We calculated density and volume per atom for 14 crystals of space group P4/mmm that contain silicon with PBE, running VASP 6.6.1. The values follow.

```
crystal   density (g/cm³)  volume per atom (Å³)
TiIrSi4              6.19                 15.75
MnSi                 6.05                 11.40
TiMo3Si8             5.65                 13.72
Zr2SiC               6.11                 15.13
Mo3Si4               5.02                 18.92
SiO                  3.29                 11.14
SiC4                 3.20                  7.91
Sc4SiS2              3.16                 20.45
Si2Sb5Se             6.27                 24.64
La3Si2F              4.68                 29.08
CoRu3Si4             8.03                 12.26
Sc4SiN               3.57                 17.20
V2SiN2               4.37                 12.01
Zr2Si3               3.22                 27.54
```

No clear link between density and volume per atom appears here. The density is obtained by dividing the mean atomic mass (u) by the volume per atom (Å³) and multiplying by 1.6605 to get g/cm³.